Table of maximum zone-centre phonon frequency without LO shift and mean nearest-neighbour distance for crystals of two elements

The following table gives calculated maximum zone-centre phonon frequency without LO shift and mean nearest-neighbour distance for 11 crystals of two elements. The calculations used PW91 as implemented in SIESTA.

```
crystal             max. phonon at Γ, no LO shift (cm⁻¹)  mean nearest-neighbour distance (Å)
Au5Bi (R32)                                        138.8                                 2.95
HgTe (P3_121)                                      158.6                                 2.78
IrSn (NiAs type)                                   170.8                                 2.73
Na3P (Fm-3m)                                       202.8                                 3.03
Ni3Pd (Cmmm)                                       271.2                                 2.56
MnFe3 (Pmm2)                                       282.9                                 2.41
AlAs (zinc blende)                                 350.4                                 2.49
Ti2O3 (R-3c)                                       533.6                                 2.02
SnO2 (rutile)                                      701.8                                 2.11
TiO2 (P3_221)                                      967.3                                 1.82
WO3 (P4/nmm)                                      1025.7                                 1.84
```

On the whole, the maximum zone-centre phonon frequency without LO shift falls as the mean nearest-neighbour distance rises, though the trend admits exceptions. Take Na3P and HgTe. The mean nearest-neighbour distance of Na3P is larger, 3.03 Å against 2.78 Å, but its maximum zone-centre phonon frequency without LO shift, 202.8 cm⁻¹, is higher than that of HgTe, 158.6 cm⁻¹. The maximum zone-centre phonon frequency without LO shift is highest for WO3, with 1025.7 cm⁻¹, and lowest for Au5Bi, with 138.8 cm⁻¹. The mean maximum zone-centre phonon frequency without LO shift is 807.1 cm⁻¹ for the 4 crystals that contain oxygen and 225.1 cm⁻¹ for all other crystals in the table.